Calculated outward shift of the neighbours and defect formation energy of point defects in crystals that contain silicon

I calculated the outward shift of the neighbours and defect formation energy of 15 point defects in crystals that contain silicon with PET-OMat-S, using UPET 0.3.1, and put the results in the table below.

| crystal | crystal structure | defect | mean outward shift of neighbours (Å) | defect formation energy (eV) |
|---|---|---|---|---|
| Si2PbC3 | P6_3mc | C vacancy (next to 4 Si), cell of 35 atoms | 0.08 | 2.895 |
| Zr2V2SiGe | P4mm | Ge-on-Zr antisite (5-fold site), cell of 24 atoms | 0.03 | 3.243 |
| Si5GeSn2 | Cmm2 | Ge vacancy, cell of 31 atoms | −0.31 | 2.053 |
| Si3C | P3m1 | Si vacancy (next to 1 C), cell of 35 atoms | 0.13 | −0.044 |
| MgZnSiO4 | Cm | Si vacancy (site 2 of 2), cell of 27 atoms | 0.35 | 11.950 |
| Si3Ge | Cm | Si vacancy (site 1 of 9), cell of 35 atoms | −0.21 | 3.341 |
| Pt2SiGe | Pm | Si-on-Ge antisite (site 2 of 4), cell of 32 atoms | −0.06 | −0.238 |
| Si2GeN4 | I-42d | Si-on-Ge antisite, cell of 28 atoms | −0.09 | −2.248 |
| Ti10Si3Ge3 | P-62m | Ti vacancy (5-fold site), cell of 31 atoms | −0.05 | 3.088 |
| Si4Ge | R3m | Si-on-Ge antisite (site 2 of 2), cell of 40 atoms | −0.03 | −0.002 |
| YPt2Si2 | P4/nmm | Pt-on-Si antisite (5-fold site), cell of 30 atoms | 0.18 | 1.568 |
| SnGeSiC | R3m | Si vacancy, cell of 27 atoms | 0.05 | 2.403 |
| TiTaSi4 | F222 | Ti-on-Ta antisite, cell of 36 atoms | −0.02 | −0.220 |
| Si3N4 | P31c | N-on-Si antisite (site 2 of 2), cell of 28 atoms | −0.11 | 6.831 |
| TiNbMoSi6 | P2 | Mo-on-Ti antisite, cell of 36 atoms | 0.00 | 0.355 |

As far as I can tell, the outward shift of the neighbours doesn't follow the defect formation energy here, in either direction.

All defects here are neutral, with energies given for atoms exchanged with the pure elements.